Gathered in the table are 11 crystals of space group P-31m, together with their Poisson's ratio and volume per atom as calculated with UPET using PET-OMat-S.

```
crystal  Poisson's ratio  volume per atom (Å³)
CdP2O6             0.287                10.098
MnAs2O6            0.286                10.984
Nb6C5N             0.295                11.301
CaCo2O6            0.320                11.523
CaAs2O6            0.278                11.992
CaRh2O6            0.298                12.990
CaIr2O6            0.306                13.321
Na2VF6             0.274                13.411
Nb6CN2             0.317                13.963
SrPd2O6            0.334                14.296
Zr10Ge7            0.260                19.666
```

No consistent connection between the volume per atom and the Poisson's ratio emerges from these data. No monotonic trend in the Poisson's ratio appears along CaCo2O6 0.320, CaRh2O6 0.298, CaIr2O6 0.306, a series in which only one element moves down its group.